Worked example: minimum direct gap, effective electron mass and effective hole mass of single layers

Using Quantum ESPRESSO 7.5 at the rev-vdW-DF2 level, we computed the minimum direct gap, effective electron mass and effective hole mass of 12 single layers. The table collects these results.

```
crystal    minimum direct gap (eV)  electron mass (mₑ)  hole mass (mₑ)
HfPtSe2S2                    0.887                0.41            0.32
GeH                          1.072                0.05            0.10
Ge2PBr                       1.212                0.19            0.54
AgBiP2Se6                    1.460                0.19            0.94
MoS2                         1.744                0.47            0.58
SnPS3                        1.848                0.77            0.47
BiIO                         1.863                0.18            0.48
AlIn2Se3                     1.985                0.20            2.95
In2BrCl                      2.461                0.34            0.60
LiSbO2                       2.745                0.34            0.73
PbC2O4                       3.034                2.14            2.20
MgCl2                        5.937                0.41            0.97
```

No crystal in the table exceeds AlIn2Se3 in effective hole mass (2.95 mₑ), and none falls below GeH (0.10 mₑ). In most cases, the crystal with the larger minimum direct gap also has the larger effective hole mass. Compare BiIO with AgBiP2Se6. Although BiIO has the larger minimum direct gap of the two (1.863 eV against 1.460 eV), its effective hole mass of 0.48 mₑ is smaller than the 0.94 mₑ of AgBiP2Se6.